The table below lists the density of states near the Fermi level and work function of 13 films that contain tungsten, all of which I calculated with PBE in CP2K 2026.2. Before these calculations I relaxed the crystal structures with a different method, PBEsol.

```
crystal         crystal structure                     film  DOS within 0.2 eV of the Fermi level (states/eV per atom)  work function (eV)
WMo4C5(010)                  Amm2                   21.7 Å                                                       0.30               3.888
Nb2W3Si10(110)                  –  11 Å, Nb at the surface                                                       0.41               3.808
WP2(100)                     C2/m                   11.1 Å                                                       0.43               4.832
Ru2W2SeO7(010)                  –  14 Å, Se at the surface                                                       0.45               4.640
WSi2(110)                       –   11 Å, W at the surface                                                       0.46               4.335
CoW2B2(100)                  Immm                    9.5 Å                                                       0.47               4.752
WGe2(100)                  I4/mmm                   14.9 Å                                                       0.47               4.732
HfWTe8(100)                  P422                   19.4 Å                                                       0.50               4.689
WN(11-20)                 WC type                    7.1 Å                                                       0.59               4.597
CoWP(001)                    Pnma                   10.0 Å                                                       0.64               4.344
NbW2SiGe5(010)                 Cm                    9.3 Å                                                       0.68               4.271
Nb2WCN2(010)                 Amm2                    4.4 Å                                                       0.76               4.098
Rb2WCl6(111)                Fm-3m                    5.7 Å                                                       1.31               3.936
```

The work function does not follow the density of states near the Fermi level in any clear way here. I find the largest work function for WP2(100) and the smallest for Nb2W3Si10(110), at 4.832 eV and 3.808 eV respectively. Among the crystals that contain niobium, 3 in all, the work function averages 4.059 eV. The remaining crystals average 4.474 eV.